Crystals of space group Fmm2: maximum zone-centre phonon frequency without LO shift and mean nearest-neighbour distance

SevenNet was used with SevenNet-l3i5 to calculate the maximum zone-centre phonon frequency without LO shift and mean nearest-neighbour distance of the 9 crystals of space group Fmm2 tabulated below. The column giving mean atomic mass is obtained from each formula and is not an outcome of the calculations.

| crystal | max. phonon at Γ, no LO shift (cm⁻¹) | mean nearest-neighbour distance (Å) | mean atomic mass (u) |
|---|---|---|---|
| Ga2In2Te3Se | 227.35 | 2.770 | 103.9 |
| Li2Au2Sn2Sb3As | 240.76 | 2.685 | 108.5 |
| W3Si5Ge | 464.94 | 2.626 | 85.0 |
| Al3Cu2Rh | 361.35 | 2.476 | 51.8 |
| Si3Sn | 432.82 | 2.432 | 50.7 |
| Si3Ge | 430.20 | 2.378 | 39.2 |
| TiVMn2B2 | 741.56 | 2.225 | 38.4 |
| FeCo3B2 | 490.93 | 2.128 | 42.4 |
| FeNi3B2 | 510.71 | 2.121 | 42.3 |

Crystals with a higher maximum zone-centre phonon frequency without LO shift generally have a smaller mean nearest-neighbour distance, although the pattern is not without exceptions. W3Si5Ge and Si3Ge go against this tendency. The maximum zone-centre phonon frequency without LO shift of W3Si5Ge is higher (464.94 cm⁻¹ compared with 430.20 cm⁻¹), but its mean nearest-neighbour distance, at 2.626 Å, is larger than the 2.378 Å of Si3Ge.